**Table of band gap, ionisation energy and electron affinity for films with (11-20) faces**

The table lists band gap, ionisation energy and electron affinity for 15 films with (11-20) faces. All values were calculated with TPSS in VASP 6.6.1. Before these calculations, all structures had been relaxed with PBEsol.

```
crystal            crystal structure                     film  band gap (eV)  ionisation energy (eV)  electron affinity (eV)
AlGaIn3As5(11-20)                R3m                    6.3 Å           0.41                   5.021                   4.612
GaIn4Sb2P3(11-20)                R3m                    6.4 Å           0.41                   4.935                   4.522
Pb2SeS(11-20)                   P3m1                    6.3 Å           0.55                   4.564                   4.009
GeSe(11-20)                      R3m                   15.7 Å           0.60                   4.757                   4.160
RbKPtC2(11-20)                     –  10 Å, Rb at the surface           0.77                   1.842                   1.068
SrMg2Bi2(11-20)                P-3m1                    9.6 Å           0.86                   4.003                   3.147
CsKPtC2(11-20)                     –  10 Å, Cs at the surface           0.88                   1.744                   0.865
ScInN2(11-20)                   P3m1                    7.1 Å           1.40                   4.495                   3.092
Cd3TeSe2(11-20)                 P3m1                    8.8 Å           1.53                   5.552                   4.026
InGaZnO4(11-20)                  R3m                    8.3 Å           1.54                   6.032                   4.487
Ag2IBr(11-20)                    R3m                    8.9 Å           1.90                   5.911                   4.007
MgZn3Se2S2(11-20)               P3m1                    9.8 Å           2.53                   5.869                   3.337
Zn2SeS(11-20)                    R3m                    3.9 Å           2.89                   5.940                   3.050
BeCdSeS(11-20)                   R3m                    3.9 Å           3.05                   6.296                   3.244
BN(11-20)                   wurtzite                   12.7 Å           4.16                   6.664                   2.501
```

The band gap follows the ionisation energy in most cases. A higher ionisation energy tends to mean a larger band gap. AlGaIn3As5(11-20) goes against this: its ionisation energy is higher than that of CsKPtC2(11-20) (5.021 eV against 1.744 eV), yet its band gap is smaller (0.41 eV against 0.88 eV).